Calculations with MACE-MPA-0+D3(BJ) in MACE 0.3.16 were carried out for 15 crystals that contain tin. The table gives the resulting shear modulus, Debye temperature and longitudinal speed of sound.

<table>
<tr><th>crystal</th><th>structure</th><th>shear modulus (GPa)</th><th>elastic Debye temperature (K)</th><th>longitudinal speed of sound (km/s)</th></tr>
<tr><td>SiGe2SnO8</td><td>Imm2</td><td>126</td><td>712.1</td><td>8.148</td></tr>
<tr><td>Sr2TiSnO6</td><td>Fm-3m</td><td>98</td><td>586.7</td><td>7.169</td></tr>
<tr><td>Ba3Zr2SnO9</td><td>P4/mmm</td><td>87</td><td>496.4</td><td>6.448</td></tr>
<tr><td>BaCaSn2O6</td><td>P4/mmm</td><td>84</td><td>509.9</td><td>6.510</td></tr>
<tr><td>BaSn2PbO6</td><td>Pmm2</td><td>78</td><td>429.2</td><td>5.425</td></tr>
<tr><td>ZrNiSn</td><td>half-Heusler</td><td>71</td><td>374.5</td><td>5.570</td></tr>
<tr><td>Hf2SiSnO8</td><td>I-4m2</td><td>58</td><td>413.6</td><td>6.261</td></tr>
<tr><td>SiGeSnN4</td><td>P2_1/m</td><td>55</td><td>471.3</td><td>6.966</td></tr>
<tr><td>Zn2Cd2GeSnO8</td><td>Pmm2</td><td>48</td><td>396.8</td><td>5.665</td></tr>
<tr><td>ZrGe2SnO6</td><td>R3m</td><td>40</td><td>378.9</td><td>5.543</td></tr>
<tr><td>Sr6SnPbO2</td><td>P4/mmm</td><td>39</td><td>291.1</td><td>4.270</td></tr>
<tr><td>TiSnPb2O6</td><td>Fm-3m</td><td>34</td><td>284.2</td><td>4.987</td></tr>
<tr><td>Zr2HfSnO8</td><td>C222</td><td>32</td><td>324.2</td><td>5.877</td></tr>
<tr><td>SnSiO4</td><td>C2</td><td>15</td><td>274.3</td><td>3.814</td></tr>
<tr><td>Ge2SnS6</td><td>C2</td><td>15</td><td>235.2</td><td>3.661</td></tr>
</table>

- Crystals with a higher Debye temperature tend to have a higher longitudinal speed of sound as well.
- BaSn2PbO6 and Zr2HfSnO8 run against this tendency. BaSn2PbO6 has the higher Debye temperature of the two (429.2 K against 324.2 K), yet its longitudinal speed of sound is lower (5.425 km/s against 5.877 km/s).
- The longitudinal speed of sound ranges from 3.661 km/s for Ge2SnS6 to 8.148 km/s for SiGe2SnO8.